The following data cover 9 point defects in crystals that contain germanium. For each crystal they give the maximum shift of a host atom and outward shift of the neighbours, calculated with PBEsol in GPAW.

```
crystal    crystal structure                                                                        defect  max. shift of a host atom (Å)  mean outward shift of neighbours (Å)
Si5GeN8                 R-3m                             Ge-on-Si antisite (4-fold site), cell of 28 atoms                           0.08                                   0.1
HfGeO4                  Cmmm  Ge-on-Hf antisite, −0.8% biaxial strain in the (010) plane, cell of 24 atoms                           0.14                                  -0.1
CrGeTe3                    –                                    Te-on-Cr antisite, sheet, cell of 30 atoms                           0.27                                   0.3
NiRuGe4                 R-3m                                                  Ni vacancy, cell of 23 atoms                           0.36                                   0.0
SiGe5                   Imm2                                   Ge vacancy (next to 4 Ge), cell of 29 atoms                           0.47                                  -0.4
Ge5Sn3                  P3m1                                    Sn vacancy (site 3 of 3), cell of 31 atoms                           0.56                                  -0.5
SiGe4Sn                   C2                                                  Sn vacancy, cell of 23 atoms                           0.62                                  -0.2
Si3Ge4Sn3                 Cm                          Ge vacancy (next to 3 Ge and 1 Si), cell of 29 atoms                           2.15                                  -0.6
Ge3SnTe4                  Cm                                    Te vacancy (site 2 of 3), cell of 23 atoms                           3.15                                  -0.6
```

Averaged over the 4 crystals that contain tin, the outward shift of the neighbours is -0.5 Å. For the rest of the table the mean is 0.0 Å. Crystals with a larger outward shift of the neighbours tend to have a smaller maximum shift of a host atom. The Te-on-Cr antisite in CrGeTe3 runs against this tendency when compared with the Ge-on-Si antisite in Si5GeN8. Its outward shift of the neighbours is larger, with 0.3 Å as opposed to 0.1 Å. Its maximum shift of a host atom, however, is larger, with 0.27 Å as opposed to 0.08 Å.